Minimum optical phonon frequency, lattice thermal conductivity at 300 K and band gap of crystals of space group I4_1/a

In the table below, 9 crystals of space group I4_1/a are listed together with their minimum optical phonon frequency, lattice thermal conductivity at 300 K and band gap, which were calculated with PBEsol using the unnamed plane-wave code. Unlike the other columns, the mean atomic mass was not calculated but derived from the formula.

\begin{tabular}{lrrrr}
\hline
crystal & min. optical phonon at Γ (cm⁻¹) & lattice thermal conductivity at 300 K (W/(m K)) & band gap (eV) & mean atomic mass (u) \\
\hline
BaMoO4 & 75 & 2.29 & 4.046 & 49.5 \\
YVO4 & 148 & 6.52 & 2.774 & 34.0 \\
SrMoO4 & 90 & 3.00 & 3.717 & 41.3 \\
LuVO4 & 111 & 5.52 & 2.546 & 48.3 \\
CaMoO4 & 104 & 2.75 & 3.377 & 33.3 \\
TiGeO4 & 120 & 5.14 & 2.685 & 30.7 \\
MoPbO4 & 63 & 1.35 & 2.568 & 61.2 \\
SrWO4 & 69 & 2.50 & 4.438 & 55.9 \\
CaWO4 & 77 & 2.25 & 4.094 & 48.0 \\
\hline
\end{tabular}

As a rule, the crystals with the higher lattice thermal conductivity at 300 K are also those with the higher minimum optical phonon frequency. An exception is found in SrWO4 and CaWO4: SrWO4 has the higher lattice thermal conductivity at 300 K of the two (2.50 W/(m K) against 2.25 W/(m K)), yet its minimum optical phonon frequency is lower than that of CaWO4 (69 cm⁻¹ against 77 cm⁻¹). The minimum optical phonon frequency ranges from 63 cm⁻¹ for MoPbO4 to 148 cm⁻¹ for YVO4. Along CaMoO4 104 cm⁻¹, SrMoO4 90 cm⁻¹, BaMoO4 75 cm⁻¹, where only one element moves down its group, each step is accompanied by a fall in the minimum optical phonon frequency. Band gaps calculated with PBEsol are usually smaller than measured ones.